## Lattice parameter a and density of crystals with the fcc structure

For 14 crystals with the fcc structure, the lattice parameter a and density were calculated with PBEsol+D3(BJ) in GPAW and are given in the table.

| crystal | a (Å) | density (g/cm³) |
|---|---|---|
| Ir | 3.798 | 23.3 |
| Hf | 4.371 | 14.2 |
| Rh | 3.758 | 12.9 |
| Pd | 3.834 | 12.5 |
| Pb | 4.841 | 12.1 |
| Ag | 3.992 | 11.3 |
| Cu | 3.524 | 9.6 |
| Ni | 3.446 | 9.5 |
| Sb | 4.622 | 8.2 |
| Zn | 3.770 | 8.1 |
| In | 4.588 | 7.9 |
| Ti | 3.975 | 5.1 |
| Sr | 5.808 | 3.0 |
| Al | 3.969 | 2.9 |

No systematic connection between the lattice parameter a and the density can be made out from the values listed. A similar lattice parameter a does not imply a similar density: Ag and Al have 3.992 Å and 3.969 Å but 11.3 g/cm³ and 2.9 g/cm³.